Films with (110) faces that contain tellurium and their ionisation energy, electron affinity and minimum direct gap

We calculated the ionisation energy, electron affinity and minimum direct gap of 20 films with (110) faces that contain tellurium with HSE06@PBE, using GPAW, and the results are listed below. Before running these calculations, we relaxed all structures with PBE.

| crystal | crystal structure | film | ionisation energy (eV) | electron affinity (eV) | minimum direct gap (eV) |
|---|---|---|---|---|---|
| Li2Te(110) | antifluorite | 11.5 Å | 5.58 | 2.249 | 3.414 |
| BaTe(110) | rock salt | 7.5 Å | 4.07 | 2.424 | 1.643 |
| Na2Te(110) | antifluorite | 15.5 Å | 5.21 | 2.462 | 2.782 |
| Na2Li4Te3(110) | – | 8 Å, Li at the surface | 5.51 | 2.712 | 2.988 |
| MgTe(110) | zinc blende | 9.2 Å | 6.34 | 3.033 | 3.302 |
| MgZnTe2(110) | Pmc2_1 | 7.8 Å | 6.04 | 3.188 | 2.857 |
| ZnTe(110) | zinc blende | 15.3 Å | 5.66 | 3.387 | 2.273 |
| HfGeTe4(110) | Cmc2_1 | 3.8 Å | 5.43 | 3.432 | 2.084 |
| Pb2TeS(110) | P4/mmm | 6.3 Å | 4.74 | 3.437 | 1.337 |
| CdTe(110) | zinc blende | 7.0 Å | 5.72 | 3.615 | 2.108 |
| SnPbTe2(110) | P4/mmm | 16.2 Å | 4.33 | 3.645 | 0.689 |
| AgInTe2(110) | I-42d | 4.6 Å | 5.90 | 3.686 | 2.213 |
| LiInTe2(110) | I-42d | 13.8 Å | 6.07 | 3.762 | 2.313 |
| PbTe(110) | rock salt | 18.6 Å | 5.05 | 3.822 | 1.257 |
| Cd7Te2S5(110) | – | 15 Å, Te at the surface | 5.45 | 4.126 | 1.328 |
| Cd3TeSe2(110) | – | 13 Å, Te at the surface | 5.74 | 4.201 | 1.537 |
| Cd2TeSe(110) | – | 9 Å, Se at the surface | 5.92 | 4.207 | 1.718 |
| Cd5Te3S2(110) | – | 12 Å, S at the surface | 5.85 | 4.443 | 1.404 |
| HgTe(110) | – | 14 Å, Te at the surface | 5.29 | 4.559 | 0.733 |
| Hg3Te2Se(110) | – | 14 Å, Se at the surface | 5.51 | 5.013 | 0.499 |

Crystals with a larger electron affinity tend to have a smaller minimum direct gap, though not in every case. Not every pair follows this. For LiInTe2(110) the electron affinity is 3.762 eV and the minimum direct gap is 2.313 eV. For BaTe(110) they are 2.424 eV and 1.643 eV. So the larger electron affinity here comes with the larger minimum direct gap. The electron affinity ranges from 2.249 eV for Li2Te(110) up to 5.013 eV for Hg3Te2Se(110).